# A table of outward shift of the neighbours, density of states near the Fermi level and maximum shift of a host atom for point defects in crystals that contain lead

Using VASP 6.6.1 with PBEsol, we calculated the outward shift of the neighbours, density of states near the Fermi level and maximum shift of a host atom of 13 point defects in crystals that contain lead. The results are tabulated here.

```
crystal    crystal structure                                             defect  mean outward shift of neighbours (Å)  DOS within 0.4 eV of the Fermi level (states/eV per atom)  max. shift of a host atom (Å)
Y5Pb3               P6_3/mcm                       Pb vacancy, cell of 31 atoms                                 -0.01                                                      0.802                          0.093
Zr5CdPb3            P6_3/mcm                Cd-on-Pb antisite, cell of 36 atoms                                 -0.02                                                      0.826                          0.102
Pt3Pb             Cu3Au type                       Pt vacancy, cell of 31 atoms                                 -0.04                                                      0.338                          0.157
Lu2Pd2Pb              P4/mbm                       Lu vacancy, cell of 29 atoms                                 -0.05                                                      0.506                          0.167
Rh3Pb2Se2               R-3m  Rh-on-Pb antisite (8-fold site), cell of 28 atoms                                 -0.07                                                      0.664                          0.193
Au2PbP2                 Cmcm                Au-on-Pb antisite, cell of 30 atoms                                 -0.12                                                      0.310                          0.230
Si4Ge5Pb                 R3m  Pb-on-Si antisite (site 4 of 4), cell of 30 atoms                                  0.23                                                      0.135                          0.231
SrYPb6                 Fm-3m                Sr-on-Pb antisite, cell of 32 atoms                                  0.06                                                      0.460                          0.278
BaNb2PbO6             P4/mmm          O vacancy (2-fold site), cell of 39 atoms                                 -0.08                                                      0.263                          0.286
NbPbO3      cubic perovskite                        O vacancy, cell of 39 atoms                                  0.00                                                      0.327                          0.300
GePb             zinc blende                       Ge vacancy, cell of 31 atoms                                 -0.48                                                      0.354                          0.483
SiPb3C2                    –         Pb-on-Si antisite, sheet, cell of 24 atoms                                  0.17                                                      0.298                          0.714
Si2Pb                   P3m1         Si vacancy (site 6 of 8), cell of 35 atoms                                 -0.74                                                      0.250                          0.742
```

Where the density of states near the Fermi level is higher, the maximum shift of a host atom is usually smaller. An exception is the Ge vacancy in GePb, whose density of states near the Fermi level of 0.354 states/eV per atom exceeds that of the Pb-on-Si antisite in Si4Ge5Pb (0.135 states/eV per atom), yet whose maximum shift of a host atom (0.483 Å) is larger than that of the Pb-on-Si antisite in Si4Ge5Pb (0.231 Å).